The energy above the bulk and mean nearest-neighbour distance of 12 sheets that contain antimony were calculated with MACE-MPA-0+D3(BJ), using MACE 0.3.16, and are collected in the table.

| crystal | form | energy above the bulk (J/m²) | mean nearest-neighbour distance (Å) |
|---|---|---|---|
| BiSb3Te6 | single layer | 0.5 | 3.021 |
| Bi5SbTe8Se | single layer | 0.5 | 3.051 |
| Sb4Te3Se3 | 3 layers | 0.5 | 2.890 |
| Sb4Te3S3 | 3 layers | 0.4 | 2.799 |
| BiSb3Te4Se2 | single layer | 0.4 | 2.980 |
| Sb2TeSeS | 3 layers | 0.4 | 2.834 |
| Bi3Sb3Te5Se4 | 2 layers | 0.4 | 2.960 |
| BiSbTeSe2 | single layer | 0.4 | 2.906 |
| Bi2Sb2Te3S3 | single layer | 0.4 | 2.834 |
| BiSb3Se6 | 2 layers | 0.4 | 2.828 |
| BiSbSe3 | single layer | 0.4 | 2.863 |
| Sb2S3 | 3 layers | 0.3 | 2.709 |

Bi5SbTe8Se has the largest mean nearest-neighbour distance in the table (3.051 Å) and Sb2S3 the smallest (2.709 Å). Where the mean nearest-neighbour distance is larger, the energy above the bulk is mostly higher too. Compare BiSb3Te4Se2 with Sb4Te3Se3: the mean nearest-neighbour distance is 2.980 Å and 2.890 Å respectively, so BiSb3Te4Se2 has the larger mean nearest-neighbour distance, yet its energy above the bulk is lower (0.4 J/m² against 0.5 J/m²).